**Calculated defect formation energy, maximum shift of a host atom and outward shift of the neighbours of point defects in crystals that contain selenium**

We begin with a table of 13 point defects in crystals that contain selenium, giving the defect formation energy, maximum shift of a host atom and outward shift of the neighbours of each as calculated with PET-OMat-S in the program UPET.

| crystal | crystal structure | defect | defect formation energy (eV) | max. shift of a host atom (Å) | mean outward shift of neighbours (Å) |
|---|---|---|---|---|---|
| ReSeS | F-43m | Re vacancy, cell of 23 atoms | 3.12 | 0.17 | -0.014 |
| Sb4Se5S | – | Se vacancy (site 1 of 3), sheet, cell of 19 atoms | 1.70 | 0.39 | -0.217 |
| Cd8TeSe3S4 | Pm | Se vacancy (site 1 of 3), cell of 31 atoms | 2.75 | 0.90 | -0.269 |
| Pb4Te2SeS | Pmm2 | S-on-Te antisite (site 1 of 2), cell of 32 atoms | -0.20 | 0.32 | -0.137 |
| ZnCd2SeS2 | P3m1 | Se vacancy (site 2 of 2), cell of 35 atoms | 2.10 | 0.57 | -0.341 |
| Cd4Te2SeS | R3m | Cd vacancy (next to 1 S and 3 Se), cell of 31 atoms | 2.92 | 0.18 | -0.114 |
| AlGaCu2Se4 | I-4 | Ga-on-Al antisite, cell of 32 atoms | 0.61 | 0.03 | 0.032 |
| ZnCdSe2 | R3m | Se vacancy (next to 3 Cd and 1 Zn), +2% biaxial strain in the (0001) plane, cell of 27 atoms | 2.06 | 0.63 | -0.305 |
| GeAsSe | – | As vacancy, sheet, cell of 23 atoms | 1.29 | 0.89 | -0.006 |
| Pb2SeS | P4/mmm | Se vacancy, cell of 31 atoms | 2.11 | 0.09 | -0.086 |
| Zn2TeSe | P3m1 | Te vacancy (site 1 of 3), cell of 35 atoms | 2.89 | 0.71 | -0.388 |
| Zn2SeS | P3m1 | Zn vacancy (next to 3 S and 1 Se), +1% biaxial strain in the (0001) plane, cell of 35 atoms | 3.44 | 0.16 | -0.009 |
| MnSe2 | Pa-3 | Mn vacancy, cell of 23 atoms | 0.52 | 0.08 | 0.076 |

The outward shift of the neighbours is largest for the Mn vacancy in MnSe2 (0.076 Å) and smallest for the Te vacancy in Zn2TeSe (-0.388 Å). Crystals with a larger outward shift of the neighbours tend, on the whole, to have a smaller maximum shift of a host atom. Compare the As vacancy in GeAsSe with the S-on-Te antisite in Pb4Te2SeS: the As vacancy in GeAsSe has the larger outward shift of the neighbours, -0.006 Å as against -0.137 Å, and yet its maximum shift of a host atom (0.89 Å) is larger than that of the S-on-Te antisite in Pb4Te2SeS (0.32 Å). Splitting the table, the mean outward shift of the neighbours is -0.261 Å for the 4 crystals that contain zinc and -0.082 Å for the remaining ones.